This table contains 9 point defects in crystals that contain palladium. Their change in volume per atom, distance to the site's neighbours and density of states near the Fermi level were computed in the unnamed plane-wave code with PBEsol.

```
crystal,crystal structure,defect,change in volume (%),mean distance to neighbours (Å),DOS within 0.4 eV of the Fermi level (states/eV per atom)
Sr2InPd2,C2/c,12.5% Pb,0.322,2.81,0.469
In3Pd2,P-3m1,5.56% Pb,1.004,2.79,0.294
ZrTiPd2Si4,Pm,"Bi-doped, cell of 32 atoms",3.120,2.79,0.393
PdPtGe,Pm,"In-doped, cell of 27 atoms",1.427,2.73,0.263
Ti2PdPt9,P4/mmm,"Cu-doped, cell of 24 atoms",-0.802,2.71,0.708
Pd,fcc,6.25% Re,-0.530,2.70,1.267
PdTe2,CdI2 type,"Se-doped, cell of 54 atoms",-0.525,2.59,0.473
Fe3CoNi4Pd4,Pmm2,8.33% Mn,0.317,2.58,0.844
PdSe2,Pa-3,"Ni-doped, cell of 24 atoms",-2.091,2.44,0.581
```

The highest density of states near the Fermi level in the table is found for Pd with 6.25% Re (1.267 states/eV per atom), the lowest for In-doped PdPtGe (0.263 states/eV per atom). Crystals with a higher density of states near the Fermi level tend to have a smaller change in volume per atom. Against the trend, a higher density of states near the Fermi level is found for Pd with 6.25% Re than for Ni-doped PdSe2 (1.267 states/eV per atom and 0.581 states/eV per atom), whereas the change in volume per atom of Pd with 6.25% Re is larger: -0.530 %, compared with -2.091 %.